A table of density of states near the Fermi level, maximum shift of a host atom, outward shift of the neighbours and defect formation energy for aluminium vacancies

For 10 aluminium vacancies, density of states near the Fermi level, maximum shift of a host atom, outward shift of the neighbours and defect formation energy were computed with the unnamed plane-wave code at the PBE level and are collected below.

\begin{tabular}{lrrrrrr}
\hline
crystal & crystal structure & defect & DOS within 0.4 eV of the Fermi level (states/eV per atom) & max. shift of a host atom (Å) & mean outward shift of neighbours (Å) & defect formation energy (eV) \\
\hline
Zr2Al & I4/mcm & Al vacancy, cell of 23 atoms & 1.095 & 0.0 & 0.000 & 2.222 \\
Al2CoNi & P4/mmm & Al vacancy, cell of 31 atoms & 0.529 & 0.1 & -0.020 & 2.787 \\
Al2Mo & P4/mmm & Al vacancy, +0.75\% biaxial strain in the (001) plane, cell of 47 atoms & 0.516 & 0.0 & -0.026 & 3.219 \\
Sc3Al2InSb6 & P4mm & Al vacancy (site 1 of 2), cell of 47 atoms & 0.453 & 0.2 & 0.143 & 0.324 \\
TiAl6Mo & C2/m & Al vacancy (next to 8 Al, 2 Mo and 2 Ti), cell of 23 atoms & 0.398 & 0.1 & -0.024 & 1.730 \\
AlAg & R-3m & Al vacancy, cell of 31 atoms & 0.355 & 0.0 & -0.017 & 0.595 \\
Al4Cu3 & C2/m & Al vacancy (next to 7 Al and 5 Cu), cell of 34 atoms & 0.351 & 0.3 & -0.040 & 0.560 \\
Al13Os4 & C2/m & Al vacancy (site 2 of 7), cell of 33 atoms & 0.292 & 1.0 & -0.170 & 0.212 \\
MgAlAu2 & P6\_3/mmc & Al vacancy, cell of 31 atoms & 0.260 & 0.1 & 0.014 & 1.332 \\
Al5Mo & R-3c & Al vacancy (next to 9 Al and 3 Mo), cell of 47 atoms & 0.214 & 0.1 & -0.048 & 1.168 \\
\hline
\end{tabular}

In general, defect formation energy falls as maximum shift of a host atom rises in this set. Compared with the Al vacancy in AlAg, the Al vacancy in Al2CoNi has a larger maximum shift of a host atom (0.1 Å versus 0.0 Å) and yet a higher defect formation energy (2.787 eV versus 0.595 eV).

Only neutral defects are treated, and each energy refers to exchange of atoms with the pure elements.